For 8 crystals that contain strontium, the density, volume per atom and band gap were computed with PBE+D4 using CP2K 2026.2, and the results are collected in the following table.

```json
[
  {"crystal": "Rb2SrZnF6 (P4/mmm)", "density (g/cm³)": 3.92, "volume per atom (Å³)": 18.54, "band gap (eV)": 4.494},
  {"crystal": "SrO (NiAs type)", "density (g/cm³)": 4.97, "volume per atom (Å³)": 17.32, "band gap (eV)": 3.025},
  {"crystal": "Sr2HN (R-3m)", "density (g/cm³)": 4.04, "volume per atom (Å³)": 19.56, "band gap (eV)": 1.788},
  {"crystal": "SrCu2O2 (I4_1/amd)", "density (g/cm³)": 5.50, "volume per atom (Å³)": 14.91, "band gap (eV)": 1.736},
  {"crystal": "Sr2NF (R-3m)", "density (g/cm³)": 4.52, "volume per atom (Å³)": 19.11, "band gap (eV)": 1.536},
  {"crystal": "Sr2ZnN2 (I4/mmm)", "density (g/cm³)": 4.65, "volume per atom (Å³)": 19.17, "band gap (eV)": 0.766},
  {"crystal": "Sr2Hg2TeC (P-6)", "density (g/cm³)": 7.43, "volume per atom (Å³)": 26.67, "band gap (eV)": 0.000},
  {"crystal": "SrAuSi3 (I4mm)", "density (g/cm³)": 6.46, "volume per atom (Å³)": 18.96, "band gap (eV)": 0.000}
]
```

An inverse relation between density and band gap is observed: a higher density mostly goes with a smaller band gap. This does not hold for SrO compared with Sr2NF. With a higher density, 4.97 g/cm³ versus 4.52 g/cm³, SrO nonetheless has a larger band gap, 3.025 eV versus 1.536 eV.

The band gaps given by PBE+D4 are typically below the measured values.